Calculations with rev-vdW-DF2, run in VASP 6.6.1, supplied the lattice parameter c and band gap of the 7 crystals of space group R3 that contain oxygen collected in the table below.

```
crystal    c (Å)  band gap (eV)
TiAl3O6    13.27            0.0
CrSiSnO6   13.17            0.0
MoSiSnO6   13.85            0.0
VIr3O6     13.64            0.2
WSiSnO6    13.78            1.3
Ge3SnO6    19.45            2.9
MgSi2GeO6  18.05            3.0
```

In most cases, the crystals with the larger band gap are also the ones with the larger lattice parameter c. The comparison between VIr3O6 and MoSiSnO6 breaks the pattern. The band gap is 0.2 eV for VIr3O6 and 0.0 eV for MoSiSnO6, but the lattice parameter c of VIr3O6, 13.64 Å, is smaller than the 13.85 Å found for MoSiSnO6.